### Table of mean nearest-neighbour distance and density for crystals that contain sulfur

This table covers 11 crystals that contain sulfur. Its columns give the mean nearest-neighbour distance and density. The numbers come from HSEsol calculations run in VASP. Note the mean atomic mass in the table. It depends only on the formula and is not a calculation result.

| crystal | structure | mean nearest-neighbour distance (Å) | density (g/cm³) | mean atomic mass (u) |
|---|---|---|---|---|
| ZnBeS2 | Pmc2_1 | 2.152 | 3.48 | 35 |
| GaCuS2 | I-42d | 2.276 | 4.49 | 49 |
| LiGaS2 | I-42d | 2.301 | 3.00 | 35 |
| GaAuS2 | I-42d | 2.328 | 6.68 | 83 |
| ZnHgSeS | P3m1 | 2.406 | 6.61 | 94 |
| CdHgSeS | P3m1 | 2.556 | 6.64 | 106 |
| Hg2SeS | P-4m2 | 2.572 | 7.93 | 128 |
| HgPbSeS | P3m1 | 2.659 | 6.94 | 130 |
| Al2TeS | P4/mmm | 2.742 | 4.28 | 53 |
| Pb2SeS | P-4m2 | 2.857 | 5.92 | 131 |
| Sn2PbS3 | P-3m1 | 2.883 | 6.17 | 90 |

Let us start with the mean nearest-neighbour distance. Sn2PbS3 has the largest mean nearest-neighbour distance in the table, at 2.883 Å. ZnBeS2 has the smallest, at 2.152 Å. There is a tendency in the table. Crystals with a higher mean atomic mass generally show a larger mean nearest-neighbour distance. It holds for most crystals, but not necessarily for all. Be careful with this trend. For ZnHgSeS, the mean atomic mass is 94 u and the mean nearest-neighbour distance is 2.406 Å. For Al2TeS, the mean atomic mass is 53 u and the mean nearest-neighbour distance is 2.742 Å. Here the higher mean atomic mass comes with a mean nearest-neighbour distance that is smaller.